For 14 germanium vacancies, the maximum shift of a host atom, outward shift of the neighbours and defect formation energy were calculated with MACE-MPA-0 using MACE, and the results are given below.

```
crystal	crystal structure	defect	max. shift of a host atom (Å)	mean outward shift of neighbours (Å)	defect formation energy (eV)
CaBe2Ge2	P4/nmm	Ge vacancy (5-fold site), cell of 29 atoms	0.12	0.088	2.50
FeGe	P2_13	Ge vacancy, cell of 31 atoms	0.18	-0.047	1.28
Si3GeO8	P2/m	Ge vacancy, cell of 71 atoms	0.19	0.065	9.20
Si3Ge3N8	C2	Ge vacancy (site 2 of 2), cell of 27 atoms	0.23	0.055	8.53
Zr3Ag4Ge2	P-62m	Ge vacancy, cell of 26 atoms	0.33	-0.099	2.51
Si7Ge9	Pm	Ge vacancy (site 5 of 9), cell of 31 atoms	0.34	-0.291	1.91
SiGe	Cm	Ge vacancy (site 4 of 6), cell of 35 atoms	0.41	-0.280	2.28
Ge5Sn	P3m1	Ge vacancy (site 3 of 5), cell of 23 atoms	0.42	-0.297	1.71
Si3Ge2SnC2	R3m	Ge vacancy (3-fold site), cell of 31 atoms	0.44	-0.409	0.75
Ge3C	P6_3mc	Ge vacancy (next to 1 C), cell of 31 atoms	0.45	0.378	0.31
Si3GeSnC3	P3m1	Ge vacancy, cell of 31 atoms	0.45	-0.328	-0.79
SiGe6	R-3m	Ge vacancy (site 2 of 6), cell of 55 atoms	0.49	-0.338	1.69
Si4Ge3C	P-43m	Ge vacancy, cell of 31 atoms	0.61	-0.549	1.29
Si2Ge	P3m1	Ge vacancy (site 2 of 2), cell of 23 atoms	2.11	-0.618	2.10
```

The maximum shift of a host atom and the outward shift of the neighbours tend to move in opposite directions: a larger maximum shift of a host atom usually goes with a smaller outward shift of the neighbours. The Ge vacancy in Ge3C goes against this tendency: its maximum shift of a host atom is larger than that of the Ge vacancy in Zr3Ag4Ge2 (0.45 Å against 0.33 Å), yet its outward shift of the neighbours is larger (0.378 Å against −0.099 Å).

Among these crystals, the outward shift of the neighbours is largest for the Ge vacancy in Ge3C (0.378 Å) and smallest for the Ge vacancy in Si2Ge (−0.618 Å). On average, the outward shift of the neighbours is −0.299 Å for the 9 crystals that contain silicon and 0.005 Å for the rest. The defects are neutral, and their energies are given for atoms exchanged with the pure elements.